Computed shear modulus, density, maximum zone-centre phonon frequency without LO shift and mean nearest-neighbour distance across crystals that contain antimony

For 10 crystals that contain antimony, the shear modulus, density, maximum zone-centre phonon frequency without LO shift and mean nearest-neighbour distance were calculated with PET-OMAD-S using UPET, and the results are given below.

```
crystal       structure  shear modulus (GPa)  density (g/cm³)  max. phonon at Γ, no LO shift (cm⁻¹)  mean nearest-neighbour distance (Å)
CoSbS             P2_13                 86.6            7.398                                345.33                                2.357
Ga2SbP             P3m1                 31.4            5.043                                328.67                                2.433
K3SbS3              R3c                 10.4            2.756                                319.53                                2.729
In4SbP3           I-42m                 27.7            5.105                                319.25                                2.580
V3Sb              Pm-3n                 84.6            7.890                                275.53                                2.507
In3CuSb2S2        P-4m2                 19.4            5.503                                264.67                                2.564
MoSb            WC type                 73.8            9.469                                258.99                                2.709
Ga3In3Sb4As2         Cm                 22.8            5.610                                224.31                                2.601
Ag6SiSb            Pmm2                 20.1            9.521                                175.92                                2.833
AuSb4              C2/c                 14.5            8.612                                141.42                                2.795
```

The mean nearest-neighbour distance generally runs against the shear modulus: a higher shear modulus mostly comes with a smaller mean nearest-neighbour distance. Against this tendency, MoSb combines a higher shear modulus than In3CuSb2S2 (73.8 GPa against 19.4 GPa) with a mean nearest-neighbour distance that is larger (2.709 Å against 2.564 Å). Ag6SiSb and K3SbS3 also break the tendency: Ag6SiSb has the higher shear modulus, 20.1 GPa compared with 10.4 GPa, while its mean nearest-neighbour distance of 2.833 Å is larger than the 2.729 Å of K3SbS3. Of all entries, CoSbS has the highest shear modulus, 86.6 GPa, and K3SbS3 the lowest, 10.4 GPa.